### Films that contain aluminium: density of states near the Fermi level and work function

The following 7 films that contain aluminium were calculated with PBE+D3 in CP2K 2026.2, and the table reports their density of states near the Fermi level and work function. All calculations start from structures relaxed with PBEsol.

| crystal | crystal structure | film | DOS within 0.2 eV of the Fermi level (states/eV per atom) | work function (eV) |
|---|---|---|---|---|
| AlB2PN2(100) | Imm2 | 6.4 Å | 0.1 | 4.29 |
| AlBP2(100) | C2/m | 17.6 Å | 0.2 | 5.51 |
| Li7Al6Cd2(10-11) | – | 11 Å, Cd at the surface | 0.2 | 4.10 |
| Li7Zn2Al6(10-11) | – | 11 Å, Zn at the surface | 0.2 | 3.79 |
| Li3Al2(10-11) | – | 11 Å, Li at the surface | 0.3 | 3.36 |
| Al3Ag(111) | Cu3Au type | 7.0 Å | 0.4 | 4.14 |
| Al2Cu(010) | Cmcm | 5.8 Å | 0.5 | 4.43 |

No clear relation between the work function and the density of states near the Fermi level is apparent in this table.